The table lists the density and mean nearest-neighbour distance of 9 crystals that contain niobium, calculated with LDA in VASP. Unlike the other columns, the mean atomic mass comes directly from the formula.

| crystal | structure | density (g/cm³) | mean atomic mass (u) | mean nearest-neighbour distance (Å) |
|---|---|---|---|---|
| TaNb2W5 | I4/mmm | 16.6 | 161 | 2.75 |
| TaNb3Co8 | P-4m2 | 10.8 | 78 | 2.46 |
| NbCr2WN2 | P4/nmm | 10.7 | 68 | 2.04 |
| NbCo | WC type | 9.2 | 76 | 2.62 |
| TaNbSi4 | F222 | 7.5 | 64 | 2.53 |
| Sr2LaNbO6 | P4/mmm | 5.4 | 50 | 2.22 |
| SrNbSO2 | P4/mmm | 5.2 | 49 | 2.26 |
| SrNbBiS6 | P312 | 4.6 | 65 | 2.52 |
| NaNbO3 | R-3 | 4.4 | 33 | 1.99 |

The mean atomic mass and the mean nearest-neighbour distance tend to rise together. TaNb3Co8 and TaNbSi4 go against this: TaNb3Co8 has the higher mean atomic mass (78 u against 64 u), yet its mean nearest-neighbour distance is smaller (2.46 Å against 2.53 Å). The mean nearest-neighbour distance ranges from 1.99 Å for NaNbO3 to 2.75 Å for TaNb2W5.

Densities from LDA are usually a little high, because the volumes it gives are slightly smaller than measured.